### Calculated density of states near the Fermi level, distance to the site's neighbours and substitution energy for point defects in crystals that contain boron

Calculated here with PBEsol in Quantum ESPRESSO: density of states near the Fermi level, distance to the site's neighbours and substitution energy of 11 point defects in crystals that contain boron, one row per crystal.

| crystal | crystal structure | defect | DOS within 0.4 eV of the Fermi level (states/eV per atom) | mean distance to neighbours (Å) | substitution energy (eV) |
|---|---|---|---|---|---|
| Ti4Al2BC | P-3m1 | N-doped, cell of 32 atoms | 0.56 | 2.086 | -2.356 |
| BaIr2B2 | I4/mmm | Cl-doped, cell of 25 atoms | 0.32 | 2.716 | 0.084 |
| In2BP2N | P3m1 | Ge-doped, cell of 24 atoms | 0.14 | 1.916 | 0.140 |
| CrFeB4 | P-6m2 | Co-doped, cell of 24 atoms | 0.47 | 2.086 | 0.369 |
| YCo2B2 | I4/mmm | Pd-doped, cell of 25 atoms | 0.38 | 2.124 | 0.787 |
| CoNiB2 | C2/m | Cu-doped, cell of 24 atoms | 0.42 | 2.176 | 1.212 |
| VB2 | P6/mmm | Cr-doped, cell of 24 atoms | 0.40 | 2.271 | 1.246 |
| BaLaCuBO5 | P4bm | Ag-doped, cell of 36 atoms | 0.09 | 2.095 | 1.257 |
| CrB | Cmcm | C-doped, cell of 24 atoms | 0.69 | 1.724 | 1.450 |
| LaB6 | Pm-3m | Al-doped, cell of 28 atoms | 0.13 | 1.998 | 3.763 |
| TaB2 | P6/mmm | Pb-doped, cell of 24 atoms | 0.35 | 2.557 | 8.239 |

The largest distance to the site's neighbours in the table belongs to Cl-doped BaIr2B2 (2.716 Å), the smallest distance to the site's neighbours to C-doped CrB (1.724 Å). Plotted against each other, density of states near the Fermi level and distance to the site's neighbours scatter without a clear trend in this set.

All defects are taken as neutral. Energies refer to atoms exchanged with the pure elements.